Table of mean nearest-neighbour distance, density, Fermi velocity and band gap for crystals that contain antimony

For 7 crystals that contain antimony, the table gives the mean nearest-neighbour distance, density, Fermi velocity and band gap as calculated with LAK in VASP.

| crystal | structure | mean nearest-neighbour distance (Å) | density (g/cm³) | mean Fermi velocity (×10⁵ m/s) | band gap (eV) |
|---|---|---|---|---|---|
| Ca2AlSb | Amm2 | 3.019 | 3.257 | 3.330 | 0.00 |
| MgNiSb | half-Heusler | 2.644 | 5.976 | 6.749 | 0.00 |
| SbO2 | fluorite | 2.283 | 6.968 | 3.761 | 0.00 |
| PdSb | P6_3/mmc | 2.735 | 7.107 | 6.478 | 0.00 |
| PdSb | rock salt | 2.831 | 8.349 | 10.637 | 0.00 |
| PtSb | zinc blende | 2.623 | 9.463 | 7.944 | 0.00 |
| Pd2BiSb | P-6m2 | 2.869 | 9.582 | 8.864 | 0.00 |

Of all the crystals listed, Ca2AlSb has the largest mean nearest-neighbour distance (3.019 Å) and SbO2 the smallest (2.283 Å). For these crystals, the Fermi velocity does not follow the mean nearest-neighbour distance in any clear way.